For each of 9 crystals of space group P4/mmm, the file records the transverse speed of sound, longitudinal speed of sound, Poisson's ratio and minimum optical phonon frequency as calculated with MACE-MPA-0 using MACE 0.3.16.

```
crystal    transverse speed of sound (km/s)  longitudinal speed of sound (km/s)  Poisson's ratio  min. optical phonon at Γ (cm⁻¹)
Ta2NbRu3                               2.09                               4.654           0.3732                             51.5
ZrHfMo2N4                              3.05                               6.448           0.3558                            -80.3
ZnPt5Si                                2.00                               4.137           0.3480                             58.4
Ta2Al5Ru                               2.72                               5.614           0.3464                            -28.6
ZrRu2W                                 2.36                               4.866           0.3455                             58.8
Cu5Ag                                  2.14                               4.404           0.3453                             75.0
LiYHf2O6                               3.15                               6.157           0.3233                           -258.5
TiGaCo2                                3.07                               5.879           0.3132                            147.0
Ba2HfPbO6                              2.97                               5.248           0.2639                             68.5
```

The highest longitudinal speed of sound in the table belongs to ZrHfMo2N4 (6.448 km/s), and the lowest to ZnPt5Si (4.137 km/s). In most cases, the entries with a higher transverse speed of sound are also those with a higher longitudinal speed of sound.

The trend does not hold for Cu5Ag and Ta2NbRu3. Although Cu5Ag has the higher transverse speed of sound of the two (2.14 km/s versus 2.09 km/s), its longitudinal speed of sound of 4.404 km/s is lower than that of Ta2NbRu3 (4.654 km/s). Taking only the 3 crystals that contain hafnium, the mean longitudinal speed of sound comes to 5.951 km/s. The other crystals give a mean of 4.926 km/s.

Please read any negative phonon frequency in the table as an imaginary one. It shows that the structure is not stable in this form.